For 9 crystals of three elements, the minimum direct gaps were calculated with PBEsol using SIESTA, and the results are given below. A prior relaxation with PBE provided the crystal structures for these calculations. Mean atomic masses are taken from the formulas, while all other values are calculated.

| crystal | structure | minimum direct gap (eV) | mean atomic mass (u) |
|---|---|---|---|
| BaLi2Si4 | Ima2 | 0.971 | 38 |
| HfTi3O8 | Cmmm | 1.971 | 38 |
| Mg2CdO3 | P-3m1 | 1.970 | 35 |
| Zr3SiO8 | P-4m2 | 1.522 | 36 |
| MgZnO2 | Cm | 1.879 | 30 |
| ScAlN2 | P4/mmm | 0.621 | 25 |
| PbZrO3 | Pnma | 2.595 | 69 |
| ZrSi6C7 | R3m | 0.950 | 25 |
| ZrHfO4 | P2_1 | 4.024 | 56 |

The minimum direct gap ranges from 0.621 eV for ScAlN2 to 4.024 eV for ZrHfO4. Most crystals with a larger minimum direct gap also show a higher mean atomic mass, although the pattern is not strict. Mg2CdO3 has a larger minimum direct gap than BaLi2Si4 (1.970 eV against 0.971 eV), yet its mean atomic mass is lower: 35 u against 38 u. The mean minimum direct gap is 2.327 eV among the 6 crystals that contain oxygen and 0.847 eV among the others.